**Survey of distance to the site's neighbours and change in volume per atom in point defects in crystals that contain sodium**

For this screening we calculated the distance to the site's neighbours and change in volume per atom of 9 point defects in crystals that contain sodium using LDA as implemented in CP2K 2026.2, and the results are collected in the table.

| crystal | crystal structure | defect | mean distance to neighbours (Å) | change in volume (%) |
|---|---|---|---|---|
| NaAlSi | P4/nmm | 12.5% Mg | 3.24 | −1.708 |
| NaNO3 | R-3c | 8.33% F | 1.97 | 1.744 |
| NaBiTe2 | R3m | 25% Mg | 2.80 | −4.960 |
| NaYS2 | R-3m | 14.3% Cd | 2.78 | −0.931 |
| NaPb3 | Cu3Au type | 16.7% In | 3.33 | −2.232 |
| Na4HgP2 | R-3m | Se-doped, cell of 28 atoms | 2.52 | −0.431 |
| NaBi2 | cubic Laves | Pb-doped, cell of 24 atoms | 3.22 | 0.000 |
| Cs2NaScCl6 | Fm-3m | La-doped, cell of 40 atoms | 2.68 | 4.303 |
| NaSn5 | P-42_1m | 5% Cd | 2.78 | 0.705 |

Crystals with a larger distance to the site's neighbours mostly have a smaller change in volume per atom, though the trend is not strict. An exception to this trend shows up with NaAlSi with 12.5% Mg and NaBiTe2 with 25% Mg. Although NaAlSi with 12.5% Mg has the larger distance to the site's neighbours of the two (3.24 Å against 2.80 Å), its change in volume per atom is larger, at −1.708 % against −4.960 %. The distance to the site's neighbours hardly separates NaBiTe2 with 25% Mg from NaYS2 with 14.3% Cd (2.80 Å against 2.78 Å), while the change in volume per atom does, at −4.960 % and −0.931 %.